### Elastic constant C13, elastic constant C33, effective electron mass and minimum direct gap of crystals that contain chlorine

For 11 crystals that contain chlorine, elastic constant C13, elastic constant C33, effective electron mass and minimum direct gap were calculated with PBE, using VASP. The results are collected below.

| crystal | C13 (GPa) | C33 (GPa) | electron mass (mₑ) | minimum direct gap (eV) |
|---|---|---|---|---|
| LiPdClO6 (P312) | 10 | 74 | 1.573 | 1.49 |
| ZnSnCl6 (R-3) | 18 | 61 | 0.529 | 1.73 |
| KSrCl3 (P4/mbm) | 10 | 59 | 0.464 | 4.73 |
| Ca2ClF3 (R3m) | 29 | 56 | 0.557 | 5.93 |
| Cs2SnPbCl6 (P4/mmm) | 9 | 50 | 0.250 | 1.46 |
| Na3Ag2Cl5 (R-3m) | 23 | 42 | 0.393 | 2.65 |
| CsBa2AsCl2 (P-6m2) | 10 | 40 | 0.326 | 1.06 |
| NaAgBrCl (R3m) | 22 | 38 | 0.310 | 2.29 |
| Pb2BrClF2 (P4mm) | 28 | 31 | 0.452 | 3.02 |
| CsK3Cl4 (R-3m) | 12 | 24 | 0.446 | 4.93 |
| CsAu3AsCl (P3m1) | 7 | 9 | 0.197 | 0.83 |

Most crystals with a higher elastic constant C33 also have a larger effective electron mass, with some exceptions. The trend does not always hold. Cs2SnPbCl6 has a higher elastic constant C33 than Pb2BrClF2 (50 GPa against 31 GPa), yet its effective electron mass is smaller: 0.250 mₑ compared with 0.452 mₑ. The tendency likewise fails for CsBa2AsCl2 and CsK3Cl4. With 40 GPa against 24 GPa, CsBa2AsCl2 has the higher elastic constant C33, while its effective electron mass (0.326 mₑ) is smaller than that of CsK3Cl4 (0.446 mₑ). The elastic constant C33 ranges from 9 GPa for CsAu3AsCl to 74 GPa for LiPdClO6. Splitting the table by whether the crystals contain caesium gives a mean elastic constant C33 of 31 GPa for those 4 and 52 GPa for the others.